This table gives the substitution energy, change in volume per atom and distance to the site's neighbours of 18 point defects in crystals that contain nitrogen. The figures were calculated, using r2SCAN within the unnamed code.

| crystal | crystal structure | defect | substitution energy (eV) | change in volume (%) | mean distance to neighbours (Å) |
|---|---|---|---|---|---|
| YSc3InN5 | R3m | O-doped, cell of 40 atoms | -2.95 | -0.3 | 2.32 |
| ScN | P6_3/mmc | O-doped, cell of 32 atoms | -2.63 | -0.3 | 2.22 |
| MoN | Amm2 | Nb-doped, −3% biaxial strain in the (10-10) plane, cell of 32 atoms | -1.73 | 0.3 | 2.15 |
| ZrN | rock salt | O-doped, cell of 32 atoms | -1.47 | 0.2 | 2.39 |
| Ge3N4 | P31c | V-doped, cell of 28 atoms | -1.18 | 0.8 | 1.86 |
| NbWCN | Pmm2 | Zr-doped, −4.5% biaxial strain in the (010) plane, cell of 32 atoms | -0.60 | 1.1 | 2.22 |
| YN | rock salt | Zr-doped, cell of 54 atoms | -0.36 | -1.0 | 2.32 |
| NaNO3 | R-3c | Ge-doped, cell of 30 atoms | -0.28 | 4.5 | 1.69 |
| PtN2 | Pa-3 | Sn-doped, cell of 24 atoms | 0.44 | 2.3 | 2.16 |
| Ti2GaN | P6_3/mmc | Sn-doped, cell of 32 atoms | 0.48 | 1.2 | 2.92 |
| Ti2AlN | P6_3/mmc | Nb-doped, cell of 32 atoms | 0.86 | 0.4 | 2.16 |
| MgGeN2 | Pna2_1 | Sn-doped, cell of 32 atoms | 1.19 | 2.2 | 2.04 |
| W2MoN3 | P3m1 | In-doped, cell of 48 atoms | 2.33 | 1.5 | 2.33 |
| Al2GaInN4 | P-42m | Zn-doped, +1% biaxial strain in the (001) plane, cell of 32 atoms | 2.52 | 0.6 | 2.05 |
| HfNb3C2N2 | P-6m2 | S-doped, cell of 32 atoms | 2.53 | 3.1 | 2.42 |
| Ti4C3N | R-3m | P-doped, cell of 32 atoms | 3.47 | 3.7 | 2.32 |
| ZnSiN2 | Pna2_1 | Ag-doped, cell of 32 atoms | 3.76 | 1.8 | 2.22 |
| GaAl3N4 | Pm | Cd-doped, cell of 32 atoms | 6.14 | 2.9 | 2.18 |

There is a tendency, rather than a strict rule, for a larger change in volume per atom to accompany a higher substitution energy. The trend does not hold for Ge-doped NaNO3 and Zn-doped Al2GaInN4. Although the change in volume per atom of Ge-doped NaNO3 is larger (4.5 % against 0.6 %), its substitution energy of -0.28 eV is lower than the 2.52 eV of Zn-doped Al2GaInN4. For the change in volume per atom, the extremes are Ge-doped NaNO3 (4.5 %) and Zr-doped YN (-1.0 %), the former being the largest and the latter the smallest. The 3 crystals that contain carbon have a mean change in volume per atom of 2.6 %, the others a mean of 1.1 %. For the defects, which are neutral, the energies are quoted relative to exchanging atoms with the pure elements.